**Computed formation energy and mean nearest-neighbour distance across crystals of space group C2/m that contain carbon**

Listed below are the formation energy and mean nearest-neighbour distance of 11 crystals of space group C2/m that contain carbon. The numbers come from calculations with LDA as the method and VASP 6.6.1 as the code.

| crystal | formation energy (eV/atom) | mean nearest-neighbour distance (Å) |
|---|---|---|
| Zr6CN5 | -2.000 | 2.2637 |
| Hf2CN | -1.510 | 2.2348 |
| Zr2Hf4C3N3 | -1.488 | 2.2516 |
| Zr4Hf2C3N3 | -1.464 | 2.2518 |
| Nb6C5 | -0.698 | 2.1268 |
| Ta3Nb2C5 | -0.657 | 2.2049 |
| Ta3WC4 | -0.456 | 2.1733 |
| Ta2MoC3 | -0.417 | 2.1830 |
| Mo6C5 | -0.033 | 2.0695 |
| W6C5 | 0.063 | 2.1329 |
| Si5C | 0.259 | 2.0630 |

Of all crystals in the table, Si5C has the highest formation energy, at 0.259 eV/atom, and Zr6CN5 the lowest, at -2.000 eV/atom. Crystals with a higher formation energy tend to have a smaller mean nearest-neighbour distance. Ta2MoC3 and Nb6C5 go against this tendency: Ta2MoC3 has the higher formation energy (-0.417 eV/atom against -0.698 eV/atom), yet its mean nearest-neighbour distance is larger, 2.1830 Å against 2.1268 Å.